Table of longitudinal speed of sound, Young's modulus and Debye temperature for crystals of three elements

Calculations with SCAN in VASP 6.6.1 gave the longitudinal speed of sound, Young's modulus and Debye temperature of 10 crystals of three elements, which are collected in this table.

| crystal | structure | longitudinal speed of sound (km/s) | Young's modulus (GPa) | elastic Debye temperature (K) |
|---|---|---|---|---|
| PbTiO3 | cubic perovskite | 6.5 | 285.2 | 530 |
| SrZrO3 | cubic perovskite | 7.5 | 246.0 | 587 |
| PbZrO3 | cubic perovskite | 6.0 | 220.8 | 446 |
| ZrSnO3 | cubic perovskite | 6.8 | 207.4 | 500 |
| La3PbC | Pm-3m | 4.1 | 106.4 | 261 |
| Al3SbAs2 | P3m1 | 5.5 | 99.8 | 361 |
| CsCuCl3 | cubic perovskite | 4.2 | 60.4 | 273 |
| CsCaCl3 | cubic perovskite | 4.2 | 42.0 | 249 |
| CsHgCl3 | cubic perovskite | 3.3 | 33.1 | 171 |
| CsPbCl3 | cubic perovskite | 3.2 | 29.3 | 166 |

Of the crystals in the table, SrZrO3 had the highest Debye temperature, at 587 K, and CsPbCl3 the lowest, at 166 K. Crystals with a higher longitudinal speed of sound mostly had a higher Debye temperature as well. One counterexample was ZrSnO3, whose longitudinal speed of sound of 6.8 km/s was higher than that of PbTiO3, at 6.5 km/s. Its Debye temperature, 500 K, was nevertheless lower than the 530 K found for PbTiO3. The 4 crystals that contain oxygen had a mean Debye temperature of 516 K, the others one of 247 K.